Computed elastic constant C12 and maximum zone-centre phonon frequency without LO shift for a set of crystals of space group P4/mmm

Each row gives the elastic constant C12 and maximum zone-centre phonon frequency without LO shift of one of 11 crystals of space group P4/mmm, as calculated with PET-OMat-S in UPET 0.3.1.

```
crystal     C12 (GPa)  max. phonon at Γ, no LO shift (cm⁻¹)
TaNbSi2           172                                359.13
Co2Ni9Pt          157                                272.33
VPb2AsO6          134                                492.65
Ni2PdRuSi8        133                                400.01
TiAl2Mo            84                                302.95
Ba2InPO6           83                                999.06
Zn2Fe3Ni5          69                                279.28
Fe2CoNi5           53                                278.74
AuHg2              20                                113.69
Ca2SnPCl3          13                                233.85
Rb2AlTlCl6          8                                553.05
```

Elastic constant C12 does not follow maximum zone-centre phonon frequency without LO shift in any clear way across these crystals.